For 7 films with (010) faces, the ionisation energy and band gap were calculated at the PBEsol level in VASP. The results are tabulated below. Structural relaxation had been done separately, with PBE.

```json
[
  {"crystal": "YIn2N3(010)", "crystal structure": "Immm", "film": "9.7 Å", "ionisation energy (eV)": 4.16, "band gap (eV)": 0.3},
  {"crystal": "GeSnO4(010)", "crystal structure": "Cmmm", "film": "10.0 Å", "ionisation energy (eV)": 7.23, "band gap (eV)": 0.8},
  {"crystal": "Si3GeSn2(010)", "crystal structure": "Cm", "film": "8.2 Å, H-capped", "ionisation energy (eV)": 4.53, "band gap (eV)": 0.8},
  {"crystal": "Al2AsP(010)", "crystal structure": "Cm", "film": "9.9 Å", "ionisation energy (eV)": 5.52, "band gap (eV)": 0.8},
  {"crystal": "Ga3AlAs4(010)", "crystal structure": "Cm", "film": "10.2 Å", "ionisation energy (eV)": 5.22, "band gap (eV)": 1.2},
  {"crystal": "SiGeO4(010)", "crystal structure": "Cmmm", "film": "12.4 Å", "ionisation energy (eV)": 7.84, "band gap (eV)": 2.1},
  {"crystal": "MgV2O6(010)", "crystal structure": "C2/m", "film": "5.2 Å", "ionisation energy (eV)": 7.64, "band gap (eV)": 2.5}
]
```

As a rule, where the ionisation energy was higher, the band gap was larger too. GeSnO4(010) and Ga3AlAs4(010) went against this trend. GeSnO4(010) had the higher ionisation energy of the two (7.23 eV against 5.22 eV), yet its band gap was smaller: 0.8 eV against 1.2 eV. The mean band gap was 1.8 eV among the 3 crystals that contain oxygen and 0.8 eV among the rest. MgV2O6(010) came out with the largest band gap, 2.5 eV. At the other end, YIn2N3(010) gave 0.3 eV.